## Point defects in crystals that contain tungsten compared by density of states near the Fermi level, change in volume per atom and distance to the site's neighbours

The following values of the density of states near the Fermi level, change in volume per atom and distance to the site's neighbours refer to 7 point defects in crystals that contain tungsten and were obtained from r2SCAN calculations performed with the unnamed code.

| crystal | crystal structure | defect | DOS within 0.4 eV of the Fermi level (states/eV per atom) | change in volume (%) | mean distance to neighbours (Å) |
|---|---|---|---|---|---|
| HfWO5 | Pm | 5% N | 0.120 | 1.35 | 2.0711 |
| ThWB4 | Cmmm | Ta-doped, cell of 24 atoms | 0.230 | 0.82 | 2.4635 |
| WN | WC type | Sr-doped, cell of 36 atoms | 0.358 | 3.82 | 2.3974 |
| ReW6 | C2/m | 16.7% V | 0.484 | -2.36 | 2.6921 |
| TiAl4W | Amm2 | 25% Hf | 0.503 | 1.52 | 2.8577 |
| WMo2 | C2/m | 6.25% Pb | 0.526 | 1.76 | 2.8308 |
| WMo4 | C2/m | 3.57% Ta | 0.531 | 0.35 | 2.7557 |

A tendency can be seen for the distance to the site's neighbours to be larger in those crystals whose density of states near the Fermi level is higher. One departure from this pattern concerns WMo4 with 3.57% Ta and TiAl4W with 25% Hf. The density of states near the Fermi level of WMo4 with 3.57% Ta is higher (0.531 states/eV per atom against 0.503 states/eV per atom), while its distance to the site's neighbours is smaller (2.7557 Å against 2.8577 Å). Among the crystals listed, TiAl4W with 25% Hf has the largest distance to the site's neighbours, at 2.8577 Å, and HfWO5 with 5% N the smallest, at 2.0711 Å.